**Electron affinity, ionisation energy, minimum direct gap and surface energy for films that contain tellurium**

Below are electron affinity, ionisation energy, minimum direct gap and surface energy of 16 films that contain tellurium, all computed with PBE in VASP.

```
crystal            crystal structure    film  electron affinity (eV)  ionisation energy (eV)  minimum direct gap (eV)  surface energy (J/m²)
Mg4Te3Se(11-20)                 P3m1   9.0 Å                   3.350                    5.93                      2.6                  0.280
LiGaTe2(110)                   I-42d   4.5 Å                   3.742                    5.86                      2.1                  0.241
Cd4Te3Se(010)                     Cm   6.9 Å                   3.868                    5.54                      1.7                  0.191
MgZnCdTe3(11-20)                P3m1   6.8 Å                   3.588                    5.40                      1.8                  0.253
Zn5TeSe4(100)                  I-4m2   4.1 Å                   3.435                    5.39                      2.0                  0.220
Zn2Hg3Te4Se(010)                  Cm   4.5 Å                   3.728                    5.26                      1.5                  0.105
ZnCd3HgTe5(11-20)                R3m   6.9 Å                   3.938                    5.22                      1.3                  0.192
Zn3Te2S(010)                      Cm  18.9 Å                   3.970                    5.12                      1.2                  0.222
Te5Se(100)                        C2  11.7 Å                   4.573                    5.12                      0.6                  0.362
AgInTe2(11-20)                   R3m   7.0 Å                   4.479                    5.02                      0.6                  0.200
Sn3TeSe2(11-20)                P-3m1   4.4 Å                   3.617                    4.79                      1.3                  0.139
GaCuTe2(110)                   I-42d   8.6 Å                   3.862                    4.77                      1.0                  0.291
SnPb4Te4Se(100)                 Imm2   9.1 Å                   3.838                    4.51                      0.7                  0.180
CaGa2GeTe(11-20)              P6_3mc   4.2 Å                   3.581                    4.24                      0.7                  0.483
Sn4PbTe5(110)                 I4/mmm  12.9 Å                   3.564                    4.18                      0.6                  0.089
SrPbTe2(11-20)                  R-3m   7.1 Å                   3.490                    4.08                      0.6                  0.513
```

As minimum direct gap rises, ionisation energy mostly rises too. Against this tendency, the minimum direct gap of GaCuTe2(110) exceeds that of Te5Se(100) (1.0 eV against 0.6 eV), while its ionisation energy is lower: 4.77 eV against 5.12 eV.